**Crystals of three elements compared by density, minimum direct gap and mean nearest-neighbour distance**

The values in the following table, the density, minimum direct gap and mean nearest-neighbour distance of 9 crystals of three elements, were obtained from PBEsol calculations in VASP 6.6.1.

```
crystal  structure  density (g/cm³)  minimum direct gap (eV)  mean nearest-neighbour distance (Å)
Zr7N4O8        P-1              5.9                     2.84                                2.095
RbMgCl3   P6_3/mmc              2.8                     4.98                                2.687
Ga2AsP       F-43m              4.8                     0.96                                2.384
Sc3PO7         R3m              3.2                     4.92                                1.790
Ag2BrCl       R-3m              6.4                     0.55                                2.762
K2PtBr4     P4/mmm              4.2                     1.43                                2.703
Cs3VO4       I-42m              4.3                     3.30                                2.169
CoAsS        P2_13              6.6                     1.11                                2.266
WGeO5         Pmm2              6.6                     0.53                                1.834
```

In this table, the mean nearest-neighbour distance and the minimum direct gap show no clear relation to each other. For RbMgCl3 and K2PtBr4, the mean nearest-neighbour distances nearly agree at 2.687 Å and 2.703 Å, while the minimum direct gaps, 4.98 eV and 1.43 eV, are clearly apart.